**Change in volume per atom and distance to the site's neighbours across a set of sodium-doped crystals**

Using SevenNet 0.13.0 with SevenNet-0, the change in volume per atom and distance to the site's neighbours were calculated for 10 sodium-doped crystals, and the results are collected in the table below.

```
crystal    crystal structure                      defect  change in volume (%)  mean distance to neighbours (Å)
GeO2                P4_2/mnm  Na-doped, cell of 48 atoms                 3.331                             2.15
IrO2                P4_2/mnm  Na-doped, cell of 24 atoms                 1.944                             2.18
Ta2O5                   C2/c  Na-doped, cell of 28 atoms                 5.908                             2.30
CaTiSiO5                C2/c  Na-doped, cell of 32 atoms                 0.901                             2.54
Cu2ZnSnS4                I-4  Na-doped, cell of 32 atoms                 1.949                             2.60
InP                 wurtzite  Na-doped, cell of 36 atoms                 1.175                             2.70
LiAgCl2                 C2/m  Na-doped, cell of 32 atoms                 1.891                             2.79
Sr2HfRuO6               I4/m  Na-doped, cell of 30 atoms                -0.945                             2.88
AuSn               NiAs type  Na-doped, cell of 32 atoms                -0.090                             3.03
CaB2S4                  Cccm  Na-doped, cell of 42 atoms                 1.214                             3.04
```

Among these crystals, the change in volume per atom is largest for Na-doped Ta2O5 (5.908 %) and smallest for Na-doped Sr2HfRuO6 (-0.945 %). On the whole, the distance to the site's neighbours tends to be smaller where the change in volume per atom is larger. Na-doped LiAgCl2 and Na-doped CaTiSiO5 go against this tendency. Na-doped LiAgCl2 has the larger change in volume per atom of the two (1.891 % against 0.901 %), but its distance to the site's neighbours (2.79 Å) is larger than that of Na-doped CaTiSiO5 (2.54 Å).